Calculated elastic constant C33, Poisson's ratio and elastic constant C12 of crystals that contain aluminium

We calculated the elastic constant C33, Poisson's ratio and elastic constant C12 of 13 crystals that contain aluminium. The method was PET-OMAD-S+D3(BJ), and the program was UPET 0.3.1.

| crystal | structure | C33 (GPa) | Poisson's ratio | C12 (GPa) |
|---|---|---|---|---|
| Al4Ga3As6N | R3m | 162.3 | 0.3627 | 79.24 |
| AlIn4As5 | R3m | 111.5 | 0.3121 | 43.33 |
| AlIn2As3 | P3m1 | 115.9 | 0.3101 | 44.93 |
| Al4B3As6N | R3m | 241.1 | 0.3070 | 54.51 |
| AlBAsN | P-6m2 | 39.6 | 0.3061 | 165.72 |
| AlGaInN3 | P3m1 | 353.3 | 0.2970 | 122.43 |
| Al5InP6 | P3m1 | 157.5 | 0.2969 | 58.05 |
| Al2AsP | R3m | 146.9 | 0.2921 | 54.79 |
| GaAlSb2 | I-42d | 79.4 | 0.2805 | 42.54 |
| Y2Al2In3N7 | R3m | 378.0 | 0.2762 | 141.36 |
| Al2Ga2Te2SeS | P3m1 | 56.2 | 0.2735 | 24.76 |
| Ga3AlN4 | P3m1 | 377.0 | 0.2722 | 137.51 |
| AlB5P6 | P-6m2 | 36.7 | 0.2547 | 145.58 |

The elastic constant C12 does not follow the Poisson's ratio in any clear way here. The mean Poisson's ratio is 0.3150 for the 6 crystals that contain arsenic, and 0.2787 for the rest. AlIn2As3 and AlBAsN have nearly the same Poisson's ratio: 0.3101 and 0.3061. Their elastic constant C12 differs clearly, 44.93 GPa against 165.72 GPa.